Crystals of space group R3m: formation energy, maximum atomic spin moment and volume per atom

I run PBE calculations in VASP for 15 crystals of space group R3m, and the table shows the resulting formation energy, maximum atomic spin moment and volume per atom.

| crystal | formation energy (eV/atom) | max. spin moment of an atom (μB) | volume per atom (Å³) |
|---|---|---|---|
| Mn12Re12W5 | 0.08 | 1.49 | 13.88 |
| V5Fe3CoSb4 | -0.11 | 0.01 | 15.65 |
| Y6FeCo2Ni15 | -0.33 | 2.26 | 14.45 |
| V2Co9W | -0.14 | 0.00 | 11.08 |
| Fe4SbP10 | 0.02 | 2.01 | 16.77 |
| Mn9Ga16Fe | -0.03 | 2.58 | 14.50 |
| MnGaPtOs | -0.18 | 3.43 | 14.32 |
| VSi4C5 | -0.13 | 0.50 | 10.73 |
| Hf6Ga8Co8Pd7 | -0.36 | 0.89 | 15.72 |
| Sr3MgNi14 | -0.04 | 0.48 | 14.62 |
| V3MnAg2O8 | -1.66 | 4.28 | 11.87 |
| Hf6Mn8Fe8Si7 | -0.53 | 2.01 | 13.09 |
| HfTiVCo9 | -0.20 | 1.15 | 11.90 |
| Mg3Cu4O7 | -1.37 | 0.36 | 11.89 |
| Y2CoNi5 | -0.35 | 1.33 | 14.36 |

Here the maximum atomic spin moment and the formation energy seem unrelated, at least in any way the table makes clear. Of the crystals in the table, 5 contain manganese. Their mean maximum atomic spin moment is 2.76 μB, against 0.90 μB for the others. The maximum atomic spin moment is largest for V3MnAg2O8, at 4.28 μB, and smallest for V2Co9W, at 0.00 μB. Calculations of this kind cannot show that all of these crystals can be made. Some of them exist only on paper.